This entry records lattice parameter a and maximum zone-centre phonon frequency without LO shift of 7 crystals of space group Fm-3m that contain phosphorus. The values were calculated with MACE-MPA-0, using MACE.

```
crystal    a (Å)  max. phonon at Γ, no LO shift (cm⁻¹)
Ca2SbPO6   7.910                                 809.9
Sr2SbPO6   8.020                                 745.7
Pb2SbPO6   8.064                                 740.2
Ba2BiPO6   8.255                                 664.3
Ba2SbPO6   8.211                                 647.6
K3PCl6    10.765                                 280.0
Na3P       7.011                                 204.1
```

Sorting by lattice parameter a gave no clear order in maximum zone-centre phonon frequency without LO shift. With one element moving down its group, as in Ca2SbPO6 7.910 Å, Sr2SbPO6 8.020 Å, Ba2SbPO6 8.211 Å, the lattice parameter a rose every time. Of the crystals listed, K3PCl6 had the largest lattice parameter a, 10.765 Å, and Na3P the smallest lattice parameter a, 7.011 Å.